For 11 crystals that contain gallium we calculated the minimum direct gaps with PBEsol, using Elk 10.4.9, and the results are collected in the table below. The crystal structures had been relaxed beforehand with PBE. The mean atomic mass needs no calculation, as it follows from the formula alone.

| crystal | minimum direct gap (eV) | mean atomic mass (u) |
|---|---|---|
| GaN (NiAs type) | 1.4 | 41.9 |
| NbGaO4 (Cmmm) | 1.5 | 37.8 |
| GaP (wurtzite) | 1.2 | 50.3 |
| GaAlAs2 (R3m) | 0.6 | 61.6 |
| AlGaO3 (R-3) | 3.9 | 28.9 |
| GaAlP2 (P-4m2) | 1.6 | 39.7 |
| GaIn2P3 (I-4m2) | 0.5 | 65.4 |
| GaN (rock salt) | 2.4 | 41.9 |
| GaAlP2 (R3m) | 1.7 | 39.7 |
| Ga3AlAs4 (P-43m) | 0.4 | 67.0 |
| Ca2GaCuSe4 (I-42m) | 0.8 | 66.2 |

At one end of the range sits AlGaO3, whose minimum direct gap is 3.9 eV, and at the other end sits Ga3AlAs4, with 0.4 eV. The minimum direct gap and the mean atomic mass broadly move in opposite directions: a larger minimum direct gap usually comes with a lower mean atomic mass. A counterexample is GaN (rock salt), whose minimum direct gap (2.4 eV) is larger than that of NbGaO4 (1.5 eV) but whose mean atomic mass (41.9 u) is higher than the value for NbGaO4 (37.8 u).